Calculated surface energy and work function of films that contain carbon

The values in the table are the surface energy and work function of 12 films that contain carbon, each calculated with r2SCAN in the unnamed code.

| crystal | crystal structure | film | surface energy (J/m²) | work function (eV) |
|---|---|---|---|---|
| TiW2CN2(11-20) | P-6m2 | 7.2 Å | 3.49 | 4.463 |
| ZrCoBC(100) | P4/nmm | 6.7 Å | 3.03 | 4.331 |
| TiNbC(11-20) | P3m1 | 6.1 Å | 2.96 | 3.222 |
| LuNi2B2C(100) | I4/mmm | 6.9 Å | 2.52 | 4.275 |
| Ta2C(001) | Fd-3m | 6.6 Å | 2.45 | 4.155 |
| SiC2(11-20) | P3m1 | 7.3 Å | 2.44 | 4.853 |
| MoSiC2(11-20) | P6_3mc | 7.7 Å | 1.96 | 4.592 |
| TiTaC2(110) | P4/mmm | 6.6 Å | 1.68 | 3.614 |
| NbC(001) | rock salt | 4.5 Å | 1.65 | 3.279 |
| Hf3TiC2N2(110) | P4mm | 6.8 Å | 1.64 | 2.951 |
| HfTa2Nb2C5(010) | Cm | 8.9 Å | 1.62 | 3.461 |
| Si3C(11-20) | R3m | 4.9 Å | 1.20 | 5.203 |

No crystal in the table exceeded the work function of Si3C(11-20), which came to 5.203 eV, and none fell below the 2.951 eV of Hf3TiC2N2(110). Knowing the work function of a crystal here said little about its surface energy. TiNbC(11-20) and NbC(001) had nearly the same work function, 3.222 eV and 3.279 eV, but clearly different surface energies: 2.96 J/m² and 1.65 J/m².